## Crystals that contain potassium: band gap, density, formation energy and volume per atom

The table below holds calculated values of band gap, density, formation energy and volume per atom for 9 crystals that contain potassium. All of them come from PBE runs in Quantum ESPRESSO. The calculations do not establish that all of these crystals can be made. Some of them are purely theoretical.

| crystal | structure | band gap (eV) | density (g/cm³) | formation energy (eV/atom) | volume per atom (Å³) |
|---|---|---|---|---|---|
| K2PtSi2 | P-3m1 | 0.00 | 2.88 | -0.029 | 37.927 |
| K5NaSe3 | P-62m | 1.16 | 2.23 | -0.937 | 37.687 |
| K6CdCl8 | Fm-3m | 4.07 | 2.10 | -1.836 | 33.244 |
| K3CrAgSeO8 | P3m1 | 2.49 | 3.38 | -1.480 | 17.000 |
| KSbO3 | R-3 | 2.64 | 4.30 | -1.571 | 16.133 |
| KSrZrBiO6 | F-43m | 1.23 | 5.90 | -2.188 | 14.721 |
| KScHf2O6 | P4/mmm | 1.78 | 6.62 | -2.914 | 13.469 |
| KC8 | Fddd | 0.00 | 1.96 | -0.150 | 12.721 |
| KNbH3 | cubic perovskite | 0.00 | 3.56 | 0.233 | 12.601 |

Of all entries, KNbH3 reaches the highest formation energy (0.233 eV/atom), while KScHf2O6 stays at the lowest (-2.914 eV/atom). The band gap and the formation energy largely move in opposite directions.

K6CdCl8 and KScHf2O6 go against this tendency: K6CdCl8 has the larger band gap (4.07 eV against 1.78 eV), yet its formation energy is higher (-1.836 eV/atom against -2.914 eV/atom). Of the crystals, 4 contain oxygen. Their mean formation energy is -2.038 eV/atom, compared with -0.544 eV/atom for the rest.